## Calculated gap between filled and empty levels and maximum shift of a host atom for point defects in crystals that contain molybdenum

Calculated gap between filled and empty levels and maximum shift of a host atom for 16 point defects in crystals that contain molybdenum are tabulated here. Method: PBE+D3(BJ), program: VASP 6.6.1.

```
crystal	crystal structure	defect	gap between filled and empty levels (eV)	max. shift of a host atom (Å)
Mo2SeS3	P-3m1	Se interstitial, cell of 37 atoms	0.0	1.58
WMoSe4	P-6m2	W interstitial, cell of 25 atoms	0.0	1.05
Mo4Se3S5	Cm	Mo vacancy (site 1 of 4), cell of 23 atoms	0.1	0.49
WMoTeSe3	P3m1	Se-on-W antisite (next to 6 Se), cell of 36 atoms	0.0	0.20
MoSeS	P3m1	Mo vacancy (site 1 of 4), cell of 35 atoms	0.0	0.19
Mo2TeSe3	Pmm2	Te vacancy, cell of 23 atoms	0.2	0.11
WMo3Se5S3	P3m1	S vacancy (site 1 of 3), cell of 35 atoms	0.1	0.09
W3MoTe2Se6	P3m1	Te-on-Se antisite (site 3 of 6), cell of 36 atoms	0.4	0.08
MoTeS	P3m1	S-on-Te antisite (site 4 of 4), cell of 36 atoms	0.0	0.08
WMo2Se3S3	Cm	S vacancy (site 1 of 3), cell of 26 atoms	0.4	0.07
WMo3Te2Se3S3	Pm	Se vacancy (site 3 of 3), cell of 23 atoms	0.0	0.05
Mo4Se7S	P3m1	Se vacancy (site 6 of 7), cell of 35 atoms	0.3	0.04
W3MoSe2S6	Cm	S-on-Se antisite (next to 3 W), cell of 36 atoms	0.8	0.04
W3MoSe4S4	Pmm2	Se-on-S antisite (site 1 of 2), cell of 24 atoms	0.8	0.03
WMoP2Cl2	P3m1	Mo-on-W antisite, +2.25% biaxial strain in the (0001) plane, cell of 24 atoms	0.4	0.01
WMoSe2S2	Pm	W-on-Mo antisite (next to 1 S and 5 Se), cell of 24 atoms	0.8	0.00
```

Where the gap between filled and empty levels is larger, the maximum shift of a host atom is smaller in most cases. The comparison between the Te vacancy in Mo2TeSe3 and the Se vacancy in WMo3Te2Se3S3 breaks the pattern. The gap between filled and empty levels is 0.2 eV for the Te vacancy in Mo2TeSe3 and 0.0 eV for the Se vacancy in WMo3Te2Se3S3, but the maximum shift of a host atom of the Te vacancy in Mo2TeSe3, 0.11 Å, is larger than the 0.05 Å found for the Se vacancy in WMo3Te2Se3S3. The maximum shift of a host atom ranges from 0.00 Å for the W-on-Mo antisite in WMoSe2S2 to 1.58 Å for the Se interstitial in Mo2SeS3.